Computed Fermi velocity and volume per atom of crystals of two elements

Listed are 12 crystals of two elements with their Fermi velocity and volume per atom, as calculated in GPAW with r2SCAN+D3(BJ). The mean atomic mass came from the formula, not from the calculations.

| crystal | structure | mean atomic mass (u) | mean Fermi velocity (×10⁵ m/s) | volume per atom (Å³) |
|---|---|---|---|---|
| Ca2N | R-3m | 31.39 | 5.1 | 23.58 |
| GeC | NiAs type | 42.32 | 6.8 | 10.33 |
| CuCl2 | fluorite | 44.82 | 1.8 | 18.93 |
| CuS | wurtzite | 47.80 | 4.5 | 17.03 |
| NbS2 | R-3m | 52.34 | 4.4 | 19.69 |
| AsS | rock salt | 53.49 | 12.1 | 18.44 |
| LaS | rock salt | 85.48 | 7.4 | 25.15 |
| CuTe | Pmmn | 95.57 | 7.6 | 22.39 |
| Ba2N | R-3m | 96.22 | 3.1 | 35.26 |
| HgF | zinc blende | 109.79 | 6.5 | 21.37 |
| TaSe2 | R-3m | 112.96 | 5.0 | 22.31 |
| HfTe2 | R-3m | 144.56 | 4.1 | 31.42 |

The highest Fermi velocity was found for AsS, at 12.1 ×10⁵ m/s. The lowest Fermi velocity was that of CuCl2, at 1.8 ×10⁵ m/s. Sorting by volume per atom gave no clear order in Fermi velocity.